### Table of volume per atom, elastic constant C12 and density for crystals of space group R3m

This table gives the volume per atom, elastic constant C12 and density of 19 crystals of space group R3m. The values are results of calculations with MACE-MPA-0 in MACE.

```
crystal,volume per atom (Å³),C12 (GPa),density (g/cm³)
LiGaAsI,27.63,22.3,4.185
Al2In5As5P2,26.88,43.7,4.697
Ge4TeSe3,25.05,23.0,5.428
Si7Sn3,24.66,53.7,3.721
ZnAlAsSe,23.50,49.5,4.350
Hf2NiPtSn2,20.29,99.9,11.568
GdGa3B3,17.27,91.8,5.478
Li4ZnIn2Co,16.06,25.4,4.934
Sc2Hf3PC4,13.71,103.7,8.533
Zn5Cd2O7,13.62,82.3,5.782
Al3Ga2AsN4,13.34,94.4,4.372
ZnGaIn3CdO8,13.23,102.7,6.456
CoNiSi2P2,13.15,144.0,4.963
CaZnPt3O8,12.86,111.8,8.133
CoNi2Ru,11.88,181.5,9.690
VWC2,11.76,162.6,9.139
MgScGaO4,11.61,124.1,4.149
ZnSiN2,10.86,105.5,4.643
LiFeO2,10.05,109.6,3.915
```

The elastic constant C12 spans a range from 22.3 GPa for LiGaAsI to 181.5 GPa for CoNi2Ru. On the whole, the volume per atom is smaller where the elastic constant C12 is higher. This is a tendency, not a law. Compare CoNiSi2P2 and ZnSiN2. The elastic constant C12 of CoNiSi2P2 is higher, at 144.0 GPa against 105.5 GPa. Yet its volume per atom is larger: 13.15 Å³ against 10.86 Å³. We may divide the table into two groups. The 3 crystals that contain nickel have a mean elastic constant C12 of 141.8 GPa. The others have one of 81.6 GPa.